**Calculated formation energy, mean nearest-neighbour distance and density of states near the Fermi level for crystals of space group P-6m2 that contain germanium**

Below are 11 crystals of space group P-6m2 that contain germanium. For each, the formation energy, mean nearest-neighbour distance and density of states near the Fermi level were calculated with PBEsol, using VASP.

```
crystal     formation energy (eV/atom)  mean nearest-neighbour distance (Å)  DOS within 0.2 eV of the Fermi level (states/eV per atom)
MgZr4GeC2                      -0.7030                                2.482                                                        0.6
Pd4GeSn                        -0.4661                                2.611                                                        0.5
CoNiPd2Ge2                     -0.3415                                2.463                                                        0.6
GaCo2Pt2Ge                     -0.2206                                2.490                                                        1.0
Hg3Ge3B2C2                      0.9989                                2.189                                                        0.3
GeSn2O3                        -0.7563                                2.422                                                        0.1
Pd3Ge2                         -0.3354                                2.544                                                        0.5
MgZnGeSb2                       0.0345                                2.650                                                        0.4
NiPd2RuGe2                     -0.2787                                2.487                                                        0.6
VCo2Ir2Ge                      -0.0742                                2.427                                                        0.9
TiCo2Pt2Ge                     -0.2941                                2.488                                                        0.8
```

Here the density of states near the Fermi level does not follow the formation energy in any clear way. Of the crystals listed, 4 contain cobalt. Their mean density of states near the Fermi level is 0.8 states/eV per atom. The mean for the remainder is 0.4 states/eV per atom.